**Density of states near the Fermi level and Fermi velocity for a set of crystals with the hcp structure**

Each row gives the calculated density of states near the Fermi level and Fermi velocity of one of 7 crystals with the hcp structure (WC, Elk). Structures: relaxed with PBE before these calculations.

```json
[
  {"crystal": "Hf", "DOS within 0.2 eV of the Fermi level (states/eV per atom)": 0.8, "mean Fermi velocity (×10⁵ m/s)": 3.5},
  {"crystal": "Zn", "DOS within 0.2 eV of the Fermi level (states/eV per atom)": 0.2, "mean Fermi velocity (×10⁵ m/s)": 13.8},
  {"crystal": "Ru", "DOS within 0.2 eV of the Fermi level (states/eV per atom)": 0.8, "mean Fermi velocity (×10⁵ m/s)": 6.7},
  {"crystal": "Zr", "DOS within 0.2 eV of the Fermi level (states/eV per atom)": 1.0, "mean Fermi velocity (×10⁵ m/s)": 2.9},
  {"crystal": "Tl", "DOS within 0.2 eV of the Fermi level (states/eV per atom)": 0.4, "mean Fermi velocity (×10⁵ m/s)": 10.7},
  {"crystal": "Pd", "DOS within 0.2 eV of the Fermi level (states/eV per atom)": 2.5, "mean Fermi velocity (×10⁵ m/s)": 2.4},
  {"crystal": "Ir", "DOS within 0.2 eV of the Fermi level (states/eV per atom)": 1.2, "mean Fermi velocity (×10⁵ m/s)": 5.2}
]
```

The density of states near the Fermi level is highest for Pd, at 2.5 states/eV per atom, and lowest for Zn, at 0.2 states/eV per atom. Where the density of states near the Fermi level is higher, the Fermi velocity tends to be lower. Compare Ir and Hf: the density of states near the Fermi level is 1.2 states/eV per atom against 0.8 states/eV per atom, so higher for Ir, but the Fermi velocity of Ir, 5.2 ×10⁵ m/s, is higher than the 3.5 ×10⁵ m/s of Hf.